Below you'll find 9 crystals that contain copper with their Young's modulus and elastic constant C44. These are calculated values. The method was PBE, run in the unnamed plane-wave code.

| crystal | structure | Young's modulus (GPa) | C44 (GPa) |
|---|---|---|---|
| ZnCuO2 | P-4m2 | 80.06 | 47.13 |
| LaZr2CuO6 | P4/mmm | 126.85 | 19.75 |
| Al3CuPt | P3m1 | 176.29 | 67.50 |
| CuAuSnBi | P3m1 | 52.83 | 23.23 |
| ScAlCu2O4 | P-3m1 | 148.90 | 28.43 |
| NiCu3Pt2 | P-3m1 | 196.17 | 52.20 |
| Ti2AlCuO6 | R3 | 197.95 | 63.47 |
| MgCuP | P-62m | 120.83 | 34.18 |
| CuBiO2 | P4mm | 43.85 | 6.88 |

Crystals with a higher Young's modulus mostly have a higher elastic constant C44 as well. It is a tendency, not a strict rule. Against this, LaZr2CuO6 has a higher Young's modulus than ZnCuO2 (126.85 GPa against 80.06 GPa). Its elastic constant C44, 19.75 GPa, is lower than that of ZnCuO2, 47.13 GPa.

Calculations like these do not show whether all of these crystals can be made. Some of them exist only on paper.